For 17 crystals of space group P4/mmm we calculated the longitudinal speed of sound, transverse speed of sound and elastic constant C44 with PET-MAD-S 1.6, using UPET, and the results are collected in the table below.

```
crystal    longitudinal speed of sound (km/s)  transverse speed of sound (km/s)  C44 (GPa)
Sc2AlN3                                  10.2                               6.5      196.6
Al5InN6                                   9.6                               5.8      232.1
ScH2F                                     7.2                               3.9       15.7
SnPbB12                                   7.1                               3.9       45.4
HfNbC2                                    6.8                               4.1      139.2
TaVCN                                     6.6                               3.5       81.5
Al5AgWMo                                  6.1                               3.6       98.5
Ba2InSbO6                                 5.9                               3.4       69.8
Ba2TaInO6                                 5.8                               3.4       76.4
TaAl6Cu                                   5.8                               3.1       35.9
HfNbN2                                    5.7                               2.8       33.8
ZrHfSi2                                   5.1                               2.5       13.4
RbMg2TlF6                                 4.9                               2.9       49.2
TaNbRu2                                   4.6                               2.0       33.7
AgIr2W                                    4.1                               2.2      114.2
CsGeI2F                                   3.1                               1.7       14.3
LaSnPb2                                   2.5                               1.2       15.8
```

The transverse speed of sound and the longitudinal speed of sound broadly rise together: a higher transverse speed of sound usually comes with a higher longitudinal speed of sound. A counterexample is HfNbC2, whose transverse speed of sound (4.1 km/s) is higher than that of ScH2F (3.9 km/s) but whose longitudinal speed of sound (6.8 km/s) is lower than the value for ScH2F (7.2 km/s). Sc2AlN3 stands out with the highest longitudinal speed of sound, 10.2 km/s, whereas the lowest value, 2.5 km/s, is found for LaSnPb2. The mean longitudinal speed of sound is 8.0 km/s among the 4 crystals that contain nitrogen and 5.3 km/s among those that do not.

Whether every one of these crystals can actually be made is not something these calculations show, and some are known only on paper.